Below are calculated values of band gap, mean nearest-neighbour distance, maximum zone-centre phonon frequency without LO shift and minimum optical phonon frequency for 6 crystals of space group P-3m1. The calculations used AM05 in VASP 6.6.1.

<table>
<tr><th>crystal</th><th>band gap (eV)</th><th>mean nearest-neighbour distance (Å)</th><th>max. phonon at Γ, no LO shift (cm⁻¹)</th><th>min. optical phonon at Γ (cm⁻¹)</th></tr>
<tr><td>Rb2PdC2</td><td>1.530</td><td>2.1720</td><td>1817.32</td><td>35.94</td></tr>
<tr><td>Cs2PtC2</td><td>1.155</td><td>2.2341</td><td>1787.18</td><td>24.80</td></tr>
<tr><td>Rb2PtC2</td><td>1.075</td><td>2.1728</td><td>1784.57</td><td>34.95</td></tr>
<tr><td>GaInCu2O4</td><td>0.494</td><td>1.9011</td><td>719.15</td><td>42.46</td></tr>
<tr><td>Al3Ru2</td><td>0.000</td><td>2.4932</td><td>376.39</td><td>156.13</td></tr>
<tr><td>Al3Pd2</td><td>0.000</td><td>2.5329</td><td>341.66</td><td>149.44</td></tr>
</table>

Split the table into the 3 crystals that contain carbon and the rest. The mean band gap is 1.253 eV for the first group and 0.165 eV for the second. A higher maximum zone-centre phonon frequency without LO shift usually goes with a larger band gap here. This is a tendency, not a strict rule.